## Formation energy, mean nearest-neighbour distance and band gap calculated for crystals of space group R-3m that contain selenium

Calculations with r2SCAN in VASP 6.6.1 give the formation energy, mean nearest-neighbour distance and band gap of the 18 crystals of space group R-3m that contain selenium listed in the table below.

```
crystal,formation energy (eV/atom),mean nearest-neighbour distance (Å),band gap (eV)
Cs2CdSe2O6,-1.4316,2.044,4.31
LiMoSe2,-0.6470,2.616,0.00
ZrHfSe4,-1.1859,2.668,0.00
HfSn3Se8,-0.6609,2.702,0.29
NaGaSe2,-0.8778,2.708,0.93
Ge2SeS,-0.1405,2.735,0.00
Cd4SnSe3S2,-0.6134,2.807,0.00
Mg2TeSe,-1.1868,2.825,1.02
ScTlSe2,-1.4630,2.872,0.92
NaTlSe2,-0.6573,2.901,0.41
Sn2SeS,-0.3983,2.939,0.00
CsScSe2,-1.8411,2.957,1.69
SnSb2Te2Se2,-0.0984,2.970,0.00
NaBiSe2,-0.8559,2.976,1.47
CsLuSe2,-1.9534,3.030,2.17
Sn3Pb4Se7,-0.5769,3.035,0.15
CsYSe2,-2.0359,3.074,2.23
CsLaSe2,-2.1005,3.198,2.54
```

A larger band gap mostly goes together with a lower formation energy in this table, although some crystals depart from this. One departure from the rule is found in NaTlSe2, whose band gap of 0.41 eV is larger than the 0.00 eV of ZrHfSe4, while its formation energy of −0.6573 eV/atom is higher than the −1.1859 eV/atom of ZrHfSe4. Along the series CsScSe2 −1.8411 eV/atom, CsYSe2 −2.0359 eV/atom, CsLaSe2 −2.1005 eV/atom, in which a single element moves down its group, the formation energy goes down with every step. If we separate the 5 crystals that contain caesium from the rest, the mean formation energy is −1.8725 eV/atom in the first group and −0.7202 eV/atom in the second.